Computed maximum shift of a host atom and maximum gap near the Fermi level across point defects in crystals that contain aluminium

The table lists the maximum shift of a host atom and maximum gap near the Fermi level of 10 point defects in crystals that contain aluminium, calculated with PBEsol in Quantum ESPRESSO 7.5.

```
crystal    crystal structure                                                                        defect  max. shift of a host atom (Å)  max. gap near the Fermi level (eV)
Al2O3                   C2/m                                    Al vacancy (6-fold site), cell of 29 atoms                           0.36                                4.64
Al2GaAsP2               P3m1                                              F interstitial, cell of 25 atoms                           0.34                                1.21
NbAlPb2O6               Pmm2                                                  Pb vacancy, cell of 29 atoms                           0.71                                1.31
Al2AsP                   R3m  P-on-As antisite, +4.5% biaxial strain in the (0001) plane, cell of 28 atoms                           0.07                                1.14
AlInO3              P6_3/mmc                                           In-on-Al antisite, cell of 30 atoms                           0.20                                2.18
InAlN2                  R-3m                                           Al-on-In antisite, cell of 28 atoms                           0.13                                2.05
Al3Ga2BN6               P31m                                           Al-on-Ga antisite, cell of 36 atoms                           0.06                                3.47
AlGaAsP                  R3m                                           As-on-Al antisite, cell of 28 atoms                           0.18                                0.82
AlGaIn2O6              P-6m2                                              H interstitial, cell of 31 atoms                           0.39                                1.63
LiAlO2              P4_12_12                                           Al-on-Li antisite, cell of 32 atoms                           0.44                                3.23
```

Of all entries, the Pb vacancy in NbAlPb2O6 has the largest maximum shift of a host atom, 0.71 Å, and the Al-on-Ga antisite in Al3Ga2BN6 the smallest, 0.06 Å. The data give no sign of a clear connection between maximum shift of a host atom and maximum gap near the Fermi level. Averaged over the 5 crystals that contain oxygen, the maximum shift of a host atom is 0.42 Å, compared with 0.16 Å for the rest.